# Crystals of three elements: mean nearest-neighbour distance, minimum optical phonon frequency and density

Calculated values (CHGNet 0.3.0+D3(BJ), the chgnet package) of the mean nearest-neighbour distance, minimum optical phonon frequency and density are listed for 15 crystals of three elements.

\begin{tabular}{lrrrr}
\hline
crystal & structure & mean nearest-neighbour distance (Å) & min. optical phonon at Γ (cm⁻¹) & density (g/cm³) \\
\hline
YAl2N3 & P3m1 & 1.9436 & 69.92 & 3.99 \\
CoAgO2 & R-3m & 1.9644 & 57.06 & 7.47 \\
La4PdO8 & Cmmm & 2.1561 & -118.64 & 7.19 \\
La4PtO8 & Cmmm & 2.1606 & -125.26 & 7.89 \\
KNiF3 & cubic perovskite & 2.1806 & 118.42 & 3.93 \\
Ga3As2N & I-4m2 & 2.2359 & 43.15 & 5.62 \\
GaCuSe2 & I-42d & 2.3967 & 15.90 & 5.59 \\
AlInP2 & R3m & 2.3996 & 61.54 & 3.79 \\
PaBr3O & C2/m & 2.5299 & 16.94 & 5.54 \\
Sr2NCl & R-3m & 2.7256 & 72.76 & 4.14 \\
ScAuSn & half-Heusler & 2.7790 & 104.56 & 9.06 \\
YNiBi & half-Heusler & 2.7821 & 101.78 & 8.93 \\
KYS2 & R-3m & 2.8516 & 87.02 & 3.16 \\
BiTeBr & Pnma & 3.0511 & 16.91 & 7.21 \\
CsPbBr3 & cubic perovskite & 3.2232 & -26.03 & 4.56 \\
\hline
\end{tabular}

The minimum optical phonon frequency is highest for KNiF3 (118.42 cm⁻¹) and lowest for La4PtO8 (-125.26 cm⁻¹). No clear link between density and minimum optical phonon frequency is visible here. Average minimum optical phonon frequency of the 4 crystals that contain oxygen: -42.48 cm⁻¹. Of the others: 60.54 cm⁻¹. Negative entries in the phonon table denote imaginary frequencies. Their presence shows that the structure is not stable in this form.